Density, volume per atom and band gap in a set of crystals that contain aluminium

Using VASP with SOGGA11, we calculated the density, volume per atom and band gap for 11 crystals that contain aluminium. The table shows what came out. The mean atomic mass in the table is not a result of the calculations. It follows directly from the formula.

| crystal | density (g/cm³) | volume per atom (Å³) | band gap (eV) | mean atomic mass (u) |
|---|---|---|---|---|
| ScAlN2 (P4/nmm) | 4.2 | 9.981 | 0.42 | 25 |
| Al2WMo5 (P-4m2) | 9.8 | 15.213 | 0.00 | 90 |
| Mg2AlAgS4 (Aem2) | 2.9 | 22.668 | 1.75 | 39 |
| AlGa3P4 (Amm2) | 3.7 | 20.367 | 1.04 | 45 |
| BaAl2O4 (P6_322) | 3.9 | 15.690 | 5.07 | 36 |
| BaAlGaO4 (P6_3) | 4.3 | 16.411 | 4.50 | 43 |
| AlAg2 (I4/mmm) | 7.8 | 17.333 | 0.00 | 81 |
| Mg2AlAgS4 (I-42m) | 2.9 | 22.576 | 2.29 | 39 |
| VAl2Mo5 (P-4m2) | 8.1 | 14.988 | 0.00 | 73 |
| Al2Mo3 (P4/mbm) | 7.4 | 15.296 | 0.00 | 68 |
| Al2RuMo5 (P-4m2) | 8.8 | 14.935 | 0.00 | 79 |

As a rule of thumb for this table, the mean atomic mass is lower in crystals whose band gap is larger. Not every pair fits. BaAlGaO4 has a band gap of 4.50 eV and ScAlN2 one of 0.42 eV, so the band gap of BaAlGaO4 is larger, but the mean atomic mass of BaAlGaO4 is higher: 43 u, compared with 25 u for ScAlN2.